# Computed maximum shift of a host atom and defect formation energy of selected point defects in crystals that contain cadmium

This entry collects calculated values of the maximum shift of a host atom and defect formation energy for 10 point defects in crystals that contain cadmium. All calculations were carried out in the unnamed code at the PBE level.

<table>
<tr><th>crystal</th><th>crystal structure</th><th>defect</th><th>max. shift of a host atom (Å)</th><th>defect formation energy (eV)</th></tr>
<tr><td>Cd2AgCCl</td><td>P4mm</td><td>Cl interstitial, cell of 31 atoms</td><td>0.853</td><td>1.31</td></tr>
<tr><td>MgCd4O5</td><td>Immm</td><td>F interstitial, cell of 31 atoms</td><td>0.686</td><td>0.23</td></tr>
<tr><td>CdPbTe2</td><td>–</td><td>Pb vacancy, sheet, cell of 35 atoms</td><td>0.483</td><td>0.46</td></tr>
<tr><td>CdS</td><td>I-4m2</td><td>O interstitial, +2% biaxial strain in the (001) plane, cell of 33 atoms</td><td>0.442</td><td>0.13</td></tr>
<tr><td>Zn3CdTe2SeS</td><td>Cm</td><td>Se-on-Cd antisite, cell of 32 atoms</td><td>0.281</td><td>2.13</td></tr>
<tr><td>ZnCd5Se6</td><td>R3</td><td>Cd vacancy (site 3 of 3), cell of 23 atoms</td><td>0.265</td><td>3.38</td></tr>
<tr><td>MgCd3HgTe5</td><td>Imm2</td><td>Cd vacancy (site 2 of 3), cell of 29 atoms</td><td>0.178</td><td>2.78</td></tr>
<tr><td>Zn3CdO4</td><td>Cm</td><td>Cd vacancy (site 2 of 2), cell of 31 atoms</td><td>0.162</td><td>4.39</td></tr>
<tr><td>CdCu2SnS4</td><td>I-42m</td><td>Cd vacancy, cell of 31 atoms</td><td>0.136</td><td>1.97</td></tr>
<tr><td>Cd2GeSnO6</td><td>R3</td><td>Cd vacancy (site 2 of 2), cell of 39 atoms</td><td>0.133</td><td>4.82</td></tr>
</table>

With 0.853 Å, the Cl interstitial in Cd2AgCCl shows the largest maximum shift of a host atom of the set, while the Cd vacancy in Cd2GeSnO6, with 0.133 Å, shows the smallest. Taken as a whole, the data suggest that a higher defect formation energy is usually accompanied by a smaller maximum shift of a host atom. The tendency does not hold for the Cl interstitial in Cd2AgCCl and the O interstitial in CdS. With a defect formation energy of 1.31 eV, the Cl interstitial in Cd2AgCCl exceeds the O interstitial in CdS (0.13 eV) in this respect, but its maximum shift of a host atom of 0.853 Å is larger than that of the O interstitial in CdS, which is 0.442 Å. A further exception is the Cd vacancy in ZnCd5Se6, whose defect formation energy is higher than that of the Cd vacancy in CdCu2SnS4 (3.38 eV against 1.97 eV), yet whose maximum shift of a host atom, at 0.265 Å, is larger than the 0.136 Å found for the Cd vacancy in CdCu2SnS4.

These are neutral defects. Their energies are referenced to atoms exchanged with the pure elements.